Calculated defect formation energy and density of states near the Fermi level for point defects in crystals that contain aluminium

Each row of the table is one of 9 point defects in crystals that contain aluminium, and the columns give the defect formation energy and density of states near the Fermi level. All values come from calculations with PBEsol, run in VASP.

```
crystal	crystal structure	defect	defect formation energy (eV)	DOS within 0.4 eV of the Fermi level (states/eV per atom)
Al7Ga	Cmmm	Ga-on-Al antisite (next to 12 Al), cell of 32 atoms	0.086	0.39
AlFe3	Fm-3m	Fe-on-Al antisite, cell of 32 atoms	0.088	1.02
BaAl9FeNi	P-6m2	Ni interstitial, cell of 25 atoms	0.349	0.31
Sc2Ta2Al3	P6/mmm	Ta-on-Sc antisite, cell of 28 atoms	0.512	0.56
Al5Ni3	C2/m	Al vacancy (next to 6 Al and 6 Ni), cell of 31 atoms	0.828	0.42
TiAlCu6	Pmm2	Cu-on-Al antisite, cell of 32 atoms	0.963	0.48
Al2CoRu	P4/mmm	Al-on-Co antisite, cell of 32 atoms	1.026	0.53
Ti2AlC	P6_3/mmc	Ti-on-Al antisite, cell of 32 atoms	1.286	0.53
ZrAl3	I4/mmm	Al vacancy (site 1 of 3), cell of 39 atoms	2.068	0.33
```

In this table, the density of states near the Fermi level and the defect formation energy show no clear relation to each other. Of all crystals in the table, the Fe-on-Al antisite in AlFe3 has the highest density of states near the Fermi level (1.02 states/eV per atom) and the Ni interstitial in BaAl9FeNi the lowest (0.31 states/eV per atom). All defects are treated as neutral. Their energies refer to atoms exchanged with the pure elements.